Calculations with PBE+U in VASP 6.6.1 give the formation energy, net spin moment per atom, band gap on the k-point mesh and volume per atom listed below for 11 crystals that contain cadmium. Zero stands for any gap under 0.1 eV.

```
crystal      structure  formation energy (eV/atom)  net moment per atom (μB)  gap on the k-point mesh (eV)  volume per atom (Å³)
MnCdSiO5          C2/c                       -2.24                     0.375                           0.8                  11.4
LiVCdF6          P-31c                       -3.00                     0.222                           2.6                  12.8
Rb2Cd3NiF10        P-1                       -2.55                     0.125                           2.9                  17.5
CdCo2B2O7          R3c                       -1.89                     0.167                           0.3                  14.0
Mn7CdO12          Im-3                       -1.89                     1.350                           0.0                  10.5
V2Cd2PbO8         R-3m                       -1.92                     0.000                           1.4                  13.8
Cd2Co2OF6     I4_1/amd                       -2.23                     0.000                           1.5                  13.1
Eu3Y7Cd3Rh    P6_3/mmc                       -0.27                     0.000                           0.0                  30.1
Mn3CdTeO8         Fdd2                       -1.64                     0.000                           0.4                  13.5
Cr6Cd4O13        I-43m                       -1.61                     0.781                           0.0                  16.4
Gd6Zn15Cd8       Fm-3m                       -0.20                     1.539                           0.0                  20.5
```

The formation energy ranges from -3.00 eV/atom for LiVCdF6 to -0.20 eV/atom for Gd6Zn15Cd8. In most cases, the crystals with a larger band gap on the k-point mesh are those with a lower formation energy. One exception concerns Mn3CdTeO8 and Mn7CdO12. The band gap on the k-point mesh is larger for Mn3CdTeO8 (0.4 eV) than for Mn7CdO12 (0.0 eV), while the formation energy of Mn3CdTeO8, at -1.64 eV/atom, is higher than that of Mn7CdO12, at -1.89 eV/atom. The mean formation energy is -2.59 eV/atom for the 3 crystals that contain fluorine and -1.46 eV/atom for the others.